The table lists the volume per atom and band gap of 14 crystals of space group I-4, calculated with LDA in VASP. The mean atomic mass follows directly from each formula and is not a calculated quantity.

```
crystal,mean atomic mass (u),volume per atom (Å³),band gap (eV)
YNbSi2O8,30.50,9.7,2.804
BaCaHfTiO6,49.98,12.4,2.748
SrZrTiPbO6,52.99,12.6,2.392
Pd3As,98.55,14.6,0.000
MgSO4,20.06,16.5,5.627
Cu2ZnSnS4,54.93,18.9,0.172
NaAg2PS4,49.74,21.1,1.389
Al2CdS4,42.09,21.4,2.891
ZnAlBiS4,61.37,23.1,1.059
Cu2HgSnSe4,95.28,23.5,0.000
SiGe5Sn2,78.58,24.7,0.000
HfHg2Se4,127.94,26.9,0.965
Al2CuAgTe4,91.97,27.7,1.100
In2HgTe4,134.38,33.3,0.437
```

A larger volume per atom generally goes with a higher mean atomic mass. Al2CdS4 and Pd3As depart from this. Al2CdS4 has the larger volume per atom (21.4 Å³ against 14.6 Å³), yet its mean atomic mass is lower (42.09 u against 98.55 u).